For 6 crystals of space group P4/mmm we compute the Young's modulus and lattice parameter a with rVV10, using VASP 6.6.1, and collect the results in the table below.

```
crystal  Young's modulus (GPa)   a (Å)
GeSnTe2                     74  4.4602
CdPbS2                      74  4.1061
CdSnS2                      75  4.0396
GeSnSe2                     81  4.2104
GeSnS2                      84  4.0445
Mg3BN3                     142  3.1049
```

On the whole, the Young's modulus falls as the lattice parameter a rises, although the trend admits exceptions. One exception concerns GeSnSe2 and CdPbS2: GeSnSe2 has the larger lattice parameter a, 4.2104 Å compared with 4.1061 Å, but its Young's modulus, 81 GPa, is higher than the 74 GPa of CdPbS2. We see a steady fall in the Young's modulus when a single element moves down its group: GeSnS2 84 GPa, GeSnSe2 81 GPa, GeSnTe2 74 GPa.